Electron affinity, ionisation energy and band gap of films with (100) faces

Listed below are the electron affinity, ionisation energy and band gap of 14 films with (100) faces, as calculated with PW91 in VASP 6.6.1. The structures used here come from an earlier relaxation with PBEsol.

| crystal | crystal structure | film | electron affinity (eV) | ionisation energy (eV) | band gap (eV) |
|---|---|---|---|---|---|
| Sc2AlN3(100) | Cmc2_1 | 16.0 Å | 1.839 | 2.73 | 0.9 |
| Ba2CaB2O6(100) | C2/m | 12.6 Å | 1.103 | 4.07 | 3.0 |
| SnO2(100) | rutile | 9.5 Å | 6.451 | 8.15 | 1.7 |
| AlNO4(100) | P2_1 | 11.6 Å | 5.423 | 7.41 | 2.0 |
| AlB2N3(100) | I-4m2 | 6.8 Å | 4.018 | 5.38 | 1.4 |
| MgHg2SeS2(100) | I-4m2 | 6.3 Å | 4.374 | 5.45 | 1.1 |
| ZrO2(100) | Pca2_1 | 7.9 Å | 3.707 | 7.36 | 3.7 |
| SiO2(100) | P4_12_12 | 10.1 Å | 5.253 | 7.82 | 2.6 |
| Sr2Ca2SiGe(100) | Pmn2_1 | 9.8 Å | 2.629 | 2.88 | 0.3 |
| HfTiO4(100) | P2_1 | 14.6 Å | 5.034 | 7.34 | 2.3 |
| Si3C(100) | Pmn2_1 | 10.0 Å | 4.411 | 4.89 | 0.5 |
| In3SbP2(100) | I-4m2 | 4.3 Å | 3.680 | 4.74 | 1.1 |
| GaIn2As3(100) | I-4m2 | 8.4 Å | 4.035 | 4.89 | 0.9 |
| Sc2O3(100) | C2/m | 5.6 Å | 2.575 | 6.40 | 3.8 |

The electron affinity is largest for SnO2(100) (6.451 eV) and smallest for Ba2CaB2O6(100) (1.103 eV). On the whole, a larger electron affinity tends to come with a higher ionisation energy. Si3C(100) and ZrO2(100) go against this tendency. With an electron affinity of 4.411 eV, Si3C(100) is above ZrO2(100) (3.707 eV), while the ionisation energy of Si3C(100), 4.89 eV, is lower than that of ZrO2(100), 7.36 eV. ZrO2(100) has an electron affinity of 3.707 eV and In3SbP2(100) one of 3.680 eV, nearly the same. The ionisation energy, however, comes out as 7.36 eV for ZrO2(100) and 4.74 eV for In3SbP2(100).